Calculations with r2SCAN+SOC in the unnamed code gave the density of states near the Fermi level, lattice parameter b and lattice parameter a of 10 crystals of space group Cmmm that contain carbon. These values are collected in the table.

```
crystal  DOS within 0.2 eV of the Fermi level (states/eV per atom)  b (Å)  a (Å)
Hf4CN3                                                       0.259   9.10  6.442
Zr4CN3                                                       0.290   9.24  6.535
Zr3TaC4                                                      0.195   9.28  6.570
Ti4CN3                                                       0.362   8.52  6.019
W4C3                                                         0.335   8.65  6.051
V4C3                                                         0.575   8.24  5.755
Zr3VC4                                                       0.330   9.13  6.482
Zr3NbC4                                                      0.215   9.29  6.579
Ti4C3                                                        0.444   8.60  6.119
Mo4C3                                                        0.406   8.56  6.046
```

Crystals with a larger lattice parameter a mostly have a larger lattice parameter b as well. Ti4C3 and W4C3 break the tendency. With 6.119 Å, the lattice parameter a of Ti4C3 is larger than the 6.051 Å of W4C3. Its lattice parameter b, 8.60 Å, is smaller than the 8.65 Å of W4C3. 4 crystals in the table contain zirconium. Their mean lattice parameter a is 6.542 Å. The others average 6.072 Å. Consider Zr3VC4 6.482 Å, Zr3NbC4 6.579 Å, Zr3TaC4 6.570 Å. Only one element changes, moving down a group. The lattice parameter a rises at some steps and falls at others. Zr3NbC4 has the largest lattice parameter a in the table, at 6.579 Å. V4C3 has the smallest, at 5.755 Å.